Results for crystals of space group P3m1: density and minimum direct gap

For 12 crystals of space group P3m1, the density and minimum direct gap were calculated in VASP 6.6.1 with SCAN, and the table collects the results.

| crystal | density (g/cm³) | minimum direct gap (eV) |
|---|---|---|
| Al3GaB2N6 | 3.90 | 4.07 |
| YAl2N3 | 4.02 | 3.06 |
| Al5InN6 | 4.14 | 1.84 |
| AlBPN | 3.02 | 1.78 |
| SrAlSnH | 4.35 | 1.40 |
| Cd4SeS3 | 4.98 | 1.18 |
| YbMg2BiSb | 6.45 | 1.15 |
| Al3SbAsP | 3.56 | 1.05 |
| GaInP2 | 4.48 | 0.93 |
| Zn2TeS | 5.08 | 0.66 |
| AlIn3N4 | 6.24 | 0.53 |
| ZnCdO2 | 6.25 | 0.33 |

At the top of the range in minimum direct gap stood Al3GaB2N6 with 4.07 eV, and at the bottom ZnCdO2 with 0.33 eV. A larger minimum direct gap tended to go with a lower density. One exception was Al5InN6: its minimum direct gap was larger than that of Al3SbAsP (1.84 eV against 1.05 eV), yet its density was higher (4.14 g/cm³ against 3.56 g/cm³). Taken as a group, the 5 crystals that contain nitrogen averaged 2.26 eV in minimum direct gap, the remaining ones 0.96 eV.